### Calculated band gap, electron affinity and ionisation energy of films with (100) faces

Listed are 14 films with (100) faces with their band gap, electron affinity and ionisation energy, each calculated with r2SCAN in GPAW.

```
crystal          crystal structure              film  band gap (eV)  electron affinity (eV)  ionisation energy (eV)
Si2Ge3Sn(100)               Pmn2_1   6.1 Å, H-capped            1.7                    3.16                     4.8
Sr2HfSnO6(100)                I4/m             5.7 Å            3.6                    2.08                     5.6
Si3Sn(100)                    P2/m  11.4 Å, H-capped            0.7                    3.85                     4.6
In3As2P(100)                  Imm2             4.3 Å            1.9                    3.49                     5.4
BaCdPF(100)                 P4/nmm            13.1 Å            1.4                    2.29                     3.7
SiGe5(100)                   I-4m2   4.0 Å, H-capped            2.3                    2.78                     5.1
GaAlAs2(100)                Pmn2_1             6.0 Å            0.6                    4.86                     5.5
InHO2(100)                  Pmn2_1            10.0 Å            2.2                    4.54                     6.7
SnSiO4(100)                P-42_1m             4.5 Å            3.4                    4.89                     8.3
Al2InSbAs2(100)               Imm2             8.4 Å            1.2                    4.00                     5.2
GaIn4As5(100)                  I-4            19.0 Å            1.0                    3.83                     4.8
AlInTl2Se4(100)              I-42m            12.0 Å            1.2                    4.89                     6.1
GaTlSe2(100)                I4/mcm            11.9 Å            1.0                    4.99                     6.0
Cs2PdI6(100)                I4/mmm             4.6 Å            1.1                    4.87                     6.0
```

Where the electron affinity is larger, the ionisation energy is mostly higher too. An exception is Si3Sn(100): its electron affinity is larger than that of Sr2HfSnO6(100) (3.85 eV against 2.08 eV), yet its ionisation energy is lower (4.6 eV against 5.6 eV).